**Table of band gaps for crystals that contain cadmium**

The table lists the band gaps of 7 crystals that contain cadmium, calculated with vdW-DF-cx in SIESTA. These calculations use structures previously relaxed with HSE06. Mean atomic masses are taken from the formulas, not from the calculations.

```
crystal       structure  mean atomic mass (u)  band gap (eV)
Mg4CdHg5Te10         C2                   124           0.70
Mg2CdHg2Te5        C222                   120           0.82
Mg4Cd5HgTe10       C222                   107           1.20
Mg2Cd3Te5         I-4m2                   102           1.34
Cd2SeS            I-42d                    84           0.86
CdZnS2            I-42d                    60           1.57
CdP2             Pna2_1                    58           1.44
```

Band gap and mean atomic mass tend to move in opposite directions, a larger band gap mostly paired with a lower mean atomic mass. One exception is Mg4Cd5HgTe10. Its band gap is larger than that of Cd2SeS, 1.20 eV against 0.86 eV, but its mean atomic mass is higher, 107 u against 84 u.